For this report I calculated the band gaps of 9 crystals that contain yttrium with HSE06, using Quantum ESPRESSO, and the results are collected in the table. The crystal structures used here had already been relaxed with PBE. I added the mean atomic mass for comparison. It is taken from the formula and is not an output of the calculations.

```
crystal                   mean atomic mass (u)  band gap (eV)
Y2PN (P4/mmm)                            55.70          0.000
YAlO3 (R32)                              32.78          5.785
LaYO3 (P3m1)                             55.16          5.500
YScO3 (cubic perovskite)                 36.37          3.674
YBr3 (ReO3 type)                         82.15          4.199
YAlN2 (P4/mmm)                           35.98          1.286
LuYO3 (P3m1)                             62.37          5.790
YF3 (ReO3 type)                          36.48          9.206
YN (rock salt)                           51.46          1.076
```

I found the largest band gap for YF3, at 9.206 eV, while the smallest belongs to Y2PN, at 0.000 eV. The mean atomic mass and the band gap do not seem to be related in any clear way here. Although the mean atomic mass of Y2PN (55.70 u) hardly differs from that of LaYO3 (55.16 u), the band gap is 0.000 eV in one case and 5.500 eV in the other. Averaged over the 3 crystals that contain nitrogen, the band gap is 0.787 eV. For the remaining crystals the average is 5.692 eV.